The table below lists the distance to the site's neighbours and change in volume per atom of 10 point defects in crystals that contain oxygen, as calculated with SevenNet-l3i5 in SevenNet 0.13.0.

| crystal | crystal structure | defect | mean distance to neighbours (Å) | change in volume (%) |
|---|---|---|---|---|
| CaAs2O6 | P-31m | Si-doped, cell of 27 atoms | 1.805 | -1.64 |
| Ga2O3 | C2/m | Ni-doped, cell of 30 atoms | 1.862 | 0.27 |
| Al3InO6 | R3 | 4.17% N | 1.946 | 0.75 |
| ReWO6 | P4/mmm | F-doped, cell of 32 atoms | 2.081 | 0.62 |
| IrO2 | P4_2/mnm | F-doped, cell of 24 atoms | 2.098 | 0.85 |
| Li2ZrWO6 | R3 | 16.7% N | 2.212 | 2.48 |
| LiNbO2 | P6_3/mmc | Ca-doped, cell of 32 atoms | 2.252 | 3.15 |
| Ta2O5 | Cmmm | 20% P | 2.393 | 15.69 |
| MgZnO2 | R-3m | Cl-doped, cell of 28 atoms | 2.397 | 5.50 |
| La5Sn3O | I4/mcm | Cl-doped, cell of 36 atoms | 2.735 | 0.95 |

A broad positive relation between change in volume per atom and distance to the site's neighbours is observed: a larger change in volume per atom mostly goes with a larger distance to the site's neighbours. A counterexample is Ca-doped LiNbO2, whose change in volume per atom (3.15 %) is larger than that of Cl-doped La5Sn3O (0.95 %) but whose distance to the site's neighbours (2.252 Å) is smaller than the value for Cl-doped La5Sn3O (2.735 Å).